**Calculated ionisation energy, minimum direct gap and electron affinity for films that contain oxygen**

The table lists ionisation energy, minimum direct gap and electron affinity for 8 films that contain oxygen. All values were calculated with WC in GPAW. The geometries used here were relaxed with r2SCAN first.

```
crystal      crystal structure    film  ionisation energy (eV)  minimum direct gap (eV)  electron affinity (eV)
SiO2(0001)              P3_221   9.1 Å                     8.1                    4.031                    4.17
Hf2N2O(101)             I4/mmm  11.2 Å                     5.1                    2.606                    2.95
GeO2(0001)              P3_221   7.6 Å                     8.2                    2.915                    5.35
Al4CO4(110)             Cmc2_1   9.6 Å                     4.2                    0.247                    3.96
RbO(100)                  Immm   6.2 Å                     2.0                    0.829                    1.21
TiWO5(100)              Pmn2_1   3.8 Å                     6.9                    2.568                    4.30
TiO2(100)               rutile   9.2 Å                     7.7                    2.389                    5.27
CaWO4(101)              I4_1/a  14.2 Å                     6.1                    3.990                    2.08
```

The electron affinity ranges from 1.21 eV for RbO(100) to 5.35 eV for GeO2(0001). Sorting by the ionisation energy roughly sorts the crystals by the electron affinity as well, in the same direction. The tendency does not hold for CaWO4(101) and Al4CO4(110). CaWO4(101) has a higher ionisation energy (6.1 eV vs. 4.2 eV). Its electron affinity is nonetheless smaller (2.08 eV vs. 3.96 eV).